Below are 9 crystals that contain cobalt. For each one the table gives the bulk modulus, Debye temperature, shear modulus and maximum zone-centre phonon frequency without LO shift, as calculated with MEAM in LAMMPS 22 Jul 2025.

```
crystal           bulk modulus (GPa)  elastic Debye temperature (K)  shear modulus (GPa)  max. phonon at Γ, no LO shift (cm⁻¹)
CoNi5 (C2/m)                   195.1                          483.9                 93.1                                314.73
Co7Ni2 (P-31m)                 206.5                          471.6                 88.0                                299.96
Al2CoNi (Pmma)                 160.8                          540.0                 82.8                                413.41
Co5Pd3 (P-6m2)                 207.7                          390.7                 74.8                                294.63
Co2Cu (I4/mmm)                 180.0                          431.6                 74.8                                226.20
MnCo2Ni (Pmm2)                 188.2                          436.8                 73.5                                285.52
Mn3Co2Ni7 (Pmmm)               179.2                          435.2                 72.9                                308.39
MnCo3 (C2/m)                   187.3                          432.6                 72.2                                261.46
CoCu (Pmm2)                    168.1                          406.9                 66.8                                259.29
```

- Crystals with a higher maximum zone-centre phonon frequency without LO shift tend to have a higher Debye temperature as well, though there are exceptions.
- Counterexample: Co5Pd3, maximum zone-centre phonon frequency without LO shift 294.63 cm⁻¹, Debye temperature 390.7 K, against Co2Cu, maximum zone-centre phonon frequency without LO shift 226.20 cm⁻¹, Debye temperature 431.6 K. The maximum zone-centre phonon frequency without LO shift is higher for Co5Pd3, the Debye temperature lower.
- A mean Debye temperature of 473.5 K applies to the 5 crystals that contain nickel, against 415.4 K for all other entries.